### Table of density, Poisson's ratio and Young's modulus for crystals that contain carbon

The table below lists the density, Poisson's ratio and Young's modulus of 8 crystals that contain carbon, all calculated with MACE-MPA-0 in MACE.

| crystal | structure | density (g/cm³) | Poisson's ratio | Young's modulus (GPa) |
|---|---|---|---|---|
| Si5Ge2C3 | Cm | 3.844 | 0.30 | 152.7 |
| ScC | rock salt | 3.683 | 0.34 | 137.2 |
| Zr3HfSi2C2 | Pm | 7.586 | 0.27 | 212.1 |
| Hf3AlC2 | P6_3/mmc | 10.624 | 0.23 | 288.1 |
| CrAlWC | P6_3mc | 9.195 | 0.28 | 272.9 |
| GeSn3C2 | Cm | 6.262 | 0.35 | 79.3 |
| Mn2ReSnC | P4/mmm | 11.034 | 0.29 | 164.4 |
| Ta4Al3C6 | P6_3/mmc | 9.966 | 0.27 | 371.8 |

The Young's modulus and the density broadly move together here. Where the Young's modulus is higher, the density is mostly higher too. Compare CrAlWC with Mn2ReSnC. Although CrAlWC has a higher Young's modulus (272.9 GPa versus 164.4 GPa), its density is lower (9.195 g/cm³ versus 11.034 g/cm³). Averaged over the 3 crystals that contain aluminium, the density is 9.928 g/cm³. For the remaining crystals the average is 6.482 g/cm³.